Computed densities, crystals of three elements

Calculated densities for 9 crystals of three elements are tabulated here. Method: MACE-MPA-0+D3(BJ), program: MACE. The mean atomic mass is not a calculated result. It follows from the formula.

| crystal | mean atomic mass (u) | density (g/cm³) |
|---|---|---|
| SbI3Cl8 (P-1) | 66 | 3.3 |
| ZrBr2Cl2 (P2) | 64 | 3.5 |
| SrMg2N2 (P-3m1) | 33 | 3.8 |
| Ga2InSb3 (Imm2) | 103 | 5.6 |
| In2PN (Pmc2_1) | 69 | 5.7 |
| YSbO4 (P2/c) | 46 | 5.9 |
| HgCdSe2 (Cm) | 118 | 6.7 |
| Mo4Se7S (Cm) | 81 | 6.7 |
| In2Ge2O7 (Fd-3m) | 44 | 6.8 |

In2Ge2O7 has the highest density (6.8 g/cm³), SbI3Cl8 the lowest (3.3 g/cm³). This table shows no consistent relation between the mean atomic mass and the density.